### Table of formation energy, volume per atom, elastic constant C12 and maximum zone-centre phonon frequency without LO shift for crystals of space group Fm-3m

The table below gives the formation energy, volume per atom, elastic constant C12 and maximum zone-centre phonon frequency without LO shift of 15 crystals of space group Fm-3m, calculated with PET-OMat-S in UPET.

| crystal | formation energy (eV/atom) | volume per atom (Å³) | C12 (GPa) | max. phonon at Γ, no LO shift (cm⁻¹) |
|---|---|---|---|---|
| K2MgZnH6 | -0.1653 | 12.246 | 26 | 1293.9 |
| In2Ni6C | -0.1251 | 12.115 | 150 | 595.8 |
| Cu6Br3N | 0.2033 | 17.479 | 45 | 562.0 |
| Li6MnCl8 | -1.8317 | 18.497 | 18 | 378.4 |
| LaNi2PbS6 | -0.5492 | 18.979 | 68 | 368.6 |
| Lu2Sc6CN | -0.3477 | 20.345 | 63 | 310.1 |
| Co7W | 0.0657 | 11.317 | 149 | 270.2 |
| Cu7W | 0.3255 | 12.632 | 142 | 248.6 |
| GaCu7 | -0.0538 | 12.180 | 118 | 240.9 |
| Zr2Ga6C | 0.1099 | 16.619 | 92 | 237.7 |
| K2AuPCl6 | -1.1274 | 26.433 | 35 | 235.5 |
| NiW3 | 0.2621 | 15.036 | 251 | 182.9 |
| CrMoTe6 | 0.4372 | 38.255 | 21 | 164.7 |
| Au7Pd | -0.0536 | 17.568 | 135 | 151.4 |
| In3Bi | 0.0277 | 29.253 | 32 | 74.8 |

The elastic constant C12 and the volume per atom tend to move in opposite directions: crystals with a higher elastic constant C12 mostly show a smaller volume per atom. For LaNi2PbS6 and K2MgZnH6 the tendency is reversed. The elastic constant C12 is 68 GPa for LaNi2PbS6 and 26 GPa for K2MgZnH6, while the volume per atom is 18.979 Å³ and 12.246 Å³, so that the volume per atom of LaNi2PbS6 is larger despite its higher elastic constant C12.

A further exception concerns K2AuPCl6 and Li6MnCl8: K2AuPCl6 has the higher elastic constant C12 of the two (35 GPa against 18 GPa), yet its volume per atom is larger than that of Li6MnCl8 (26.433 Å³ against 18.497 Å³). The 3 crystals that contain tungsten have a mean elastic constant C12 of 181 GPa, the others one of 67 GPa. The highest elastic constant C12 belongs to NiW3 (251 GPa), and the lowest elastic constant C12 to Li6MnCl8 (18 GPa).

Calculations of this kind do not show whether all of these crystals can actually be made, and some of them exist only on paper.